We calculated the formation energy, maximum zone-centre phonon frequency without LO shift, birefringence and refractive index of 12 crystals that contain silicon with r2SCAN, using the unnamed code, and list them in the following table.

| crystal | structure | formation energy (eV/atom) | max. phonon at Γ, no LO shift (cm⁻¹) | birefringence, extraordinary less ordinary index | long-wavelength refractive index |
|---|---|---|---|---|---|
| GaAgSiSe4 | I-4 | −0.5331 | 420 | −0.007 | 2.56 |
| BaNa2SiS4 | I-42m | −1.5514 | 504 | 0.057 | 1.99 |
| HfSiS4 | I4_1/amd | −1.1789 | 586 | 0.234 | 2.75 |
| SiF3 | Fm-3m | −2.7092 | 677 | 0.000 | 1.52 |
| In2SiF6 | Fm-3m | −2.7346 | 711 | 0.000 | 1.69 |
| Cd2SiGeO6 | R3 | −1.9184 | 746 | 0.048 | 2.00 |
| CdSiO3 | R-3 | −2.2138 | 789 | 0.117 | 1.95 |
| Hf2SiSnO8 | I-4m2 | −2.9692 | 953 | 0.106 | 2.00 |
| Zr2SiGeO8 | I-4m2 | −3.0977 | 974 | 0.070 | 2.00 |
| HfSiO4 | I4_1/amd | −3.4569 | 1026 | 0.053 | 1.93 |
| SiO2 | I-42d | −3.0209 | 1131 | 0.003 | 1.47 |
| SiO2 | P6_522 | −3.0011 | 1263 | 0.005 | 1.39 |

The maximum zone-centre phonon frequency without LO shift is usually lower where the formation energy is higher. Compared with SiF3, Cd2SiGeO6 has a higher formation energy (−1.9184 eV/atom versus −2.7092 eV/atom) and yet a higher maximum zone-centre phonon frequency without LO shift (746 cm⁻¹ versus 677 cm⁻¹). A further departure occurs for CdSiO3 and In2SiF6: although CdSiO3 has a higher formation energy (−2.2138 eV/atom versus −2.7346 eV/atom), its maximum zone-centre phonon frequency without LO shift (789 cm⁻¹) is higher than that of In2SiF6 (711 cm⁻¹). The highest maximum zone-centre phonon frequency without LO shift in the table belongs to SiO2 (P6_522) (1263 cm⁻¹), the lowest maximum zone-centre phonon frequency without LO shift to GaAgSiSe4 (420 cm⁻¹).